For 7 crystals of space group P2_1/c, we calculate the bulk modulus, Young's modulus, formation energy and band gap with PBEsol, running the calculations in VASP 6.6.1, and collect the results in the table below. PBEsol tends to give band gaps that are smaller than the measured values.

```
crystal    bulk modulus (GPa)  Young's modulus (GPa)  formation energy (eV/atom)  band gap (eV)
IrCS4                    60.5                   96.2                        0.05            0.0
NaSb                     22.5                   22.8                       -0.31            0.4
LiZnN                    77.1                  114.6                       -0.29            0.4
HfSe2                    58.3                   87.2                       -1.22            0.4
Ca2ZrSnS6                68.5                   84.3                       -1.42            0.7
RbTlBr4                  14.3                   13.4                       -1.03            0.9
BaLa2ZrO6                92.9                  112.1                       -3.25            2.3
```

Where the formation energy is higher, the band gap tends to be smaller. With a formation energy of -1.03 eV/atom, RbTlBr4 outranks HfSe2 at -1.22 eV/atom. Its band gap, however, comes out larger: 0.9 eV for RbTlBr4 against 0.4 eV for HfSe2. Between IrCS4, at 0.0 eV, and BaLa2ZrO6, at 2.3 eV, lie the band gaps of all the other crystals.